### Calculated change in volume per atom, maximum atomic spin moment, distance to the site's neighbours and maximum gap near the Fermi level for tellurium-doped crystals

6 tellurium-doped crystals. Columns: change in volume per atom, maximum atomic spin moment, distance to the site's neighbours and maximum gap near the Fermi level. Values calculated with r2SCAN+rVV10, run in the unnamed plane-wave code.

\begin{tabular}{lrrrrrr}
\hline
crystal & crystal structure & defect & change in volume (\%) & max. spin moment of an atom (μB) & mean distance to neighbours (Å) & max. gap near the Fermi level (eV) \\
\hline
GaN & wurtzite & Te-doped, cell of 36 atoms & 3.228 & 0.2 & 2.254 & 0.84 \\
PbTiO3 & P4mm & Te-doped, cell of 40 atoms & -0.019 & 0.2 & 2.495 & 2.12 \\
SnPb2I6 & P-3m1 & Te-doped, cell of 36 atoms & -1.137 & 0.3 & 3.100 & 2.05 \\
PbI2 & P3m1 & Te-doped, cell of 36 atoms & -1.022 & 0.3 & 3.110 & 2.23 \\
CaF2 & fluorite & Te-doped, cell of 24 atoms & 4.902 & 0.6 & 2.528 & 2.97 \\
BiFeO3 & R3c & Te-doped, cell of 40 atoms & 3.027 & 3.9 & 2.138 & 1.03 \\
\hline
\end{tabular}

Crystals with a larger maximum gap near the Fermi level mostly have a larger distance to the site's neighbours as well. Te-doped PbTiO3 and Te-doped SnPb2I6 go against the trend. Maximum gap near the Fermi level: 2.12 eV and 2.05 eV. Distance to the site's neighbours: 2.495 Å and 3.100 Å, so the distance to the site's neighbours of Te-doped PbTiO3 is smaller. Range of maximum gap near the Fermi level: from 0.84 eV for Te-doped GaN to 2.97 eV for Te-doped CaF2.